Films that contain silver: computed minimum direct gap, electron affinity and ionisation energy

For 12 films that contain silver, the minimum direct gap, electron affinity and ionisation energy were obtained from PBE calculations carried out in the unnamed plane-wave code, and the results are compiled below.

```
crystal            crystal structure                     film  minimum direct gap (eV)  electron affinity (eV)  ionisation energy (eV)
Li4CuAgSb2(11-20)                R3m                    9.2 Å                     0.27                   3.224                     3.5
Ag2O3(010)                      Fdd2                    6.5 Å                     0.30                   6.481                     6.6
AgP2(001)                     P2_1/c                   14.5 Å                     0.38                   4.880                     5.2
AgHF2(10-10)                    R-3m                    8.9 Å                     0.95                   5.414                     6.4
Ga2Ag2S3O(110)                     –    8 Å, O at the surface                     1.26                   4.500                     5.6
LaAgSO(100)                   P4/nmm                    8.2 Å                     1.37                   2.718                     4.1
Ga2Ag2SeS3(110)                    –   8 Å, Se at the surface                     1.68                   4.176                     5.8
AgGaS2(110)                        –    8 Å, S at the surface                     1.71                   4.320                     6.0
AlAgTe2(11-20)                  R-3m                    8.2 Å                     2.23                   3.397                     5.5
Ag2S(100)                       Cmcm                    4.6 Å                     2.29                   3.455                     5.7
K3Ag2Cl5(110)                      –  11 Å, Ag at the surface                     2.34                   4.733                     7.0
LaAgO2(11-20)               P6_3/mmc                    7.7 Å                     2.45                   1.852                     4.3
```

- As a general tendency, crystals whose electron affinity is larger also have a higher ionisation energy.
- This tendency is not followed by AgP2(001) and Ga2Ag2SeS3(110). Although the electron affinity of AgP2(001) is larger (4.880 eV against 4.176 eV), its ionisation energy of 5.2 eV is lower than the 5.8 eV of Ga2Ag2SeS3(110).
- The electron affinities range from 1.852 eV for LaAgO2(11-20) to 6.481 eV for Ag2O3(010).